Listed in the table are the transverse speed of sound, elastic constant C44 and minimum optical phonon frequency of 7 crystals that contain lithium, computed with PBE using the Quantum ESPRESSO code.

| crystal | structure | transverse speed of sound (km/s) | C44 (GPa) | min. optical phonon at Γ (cm⁻¹) |
|---|---|---|---|---|
| Li3N | P6/mmm | 5.11 | 18 | −67.77 |
| RbLiSO4 | P6_3 | 2.50 | 21 | 59.06 |
| LiBeAs | P4/nmm | 3.13 | 35 | 109.22 |
| LiAlC | P6_3/mmc | 4.78 | 40 | −109.68 |
| LiBeP | P4/nmm | 4.63 | 42 | 194.52 |
| Li2NbBiO6 | R-3 | 3.55 | 86 | 117.00 |
| Li2ZrN2 | P-3m1 | 5.13 | 104 | 191.07 |

As a rule, though not without exceptions, the crystals whose minimum optical phonon frequency is higher also have a higher elastic constant C44. RbLiSO4 and LiAlC are an example that does not fit. Although the minimum optical phonon frequency of RbLiSO4 is higher (59.06 cm⁻¹, versus −109.68 cm⁻¹ for LiAlC), its elastic constant C44 is lower (21 GPa, versus 40 GPa). In minimum optical phonon frequency, LiBeP and Li2ZrN2 hardly differ (194.52 cm⁻¹ and 191.07 cm⁻¹). In elastic constant C44, on the other hand, they are clearly different (42 GPa and 104 GPa). The phonon frequencies in the table include negative values. By convention these represent imaginary frequencies, which indicate that this form of the structure is not stable.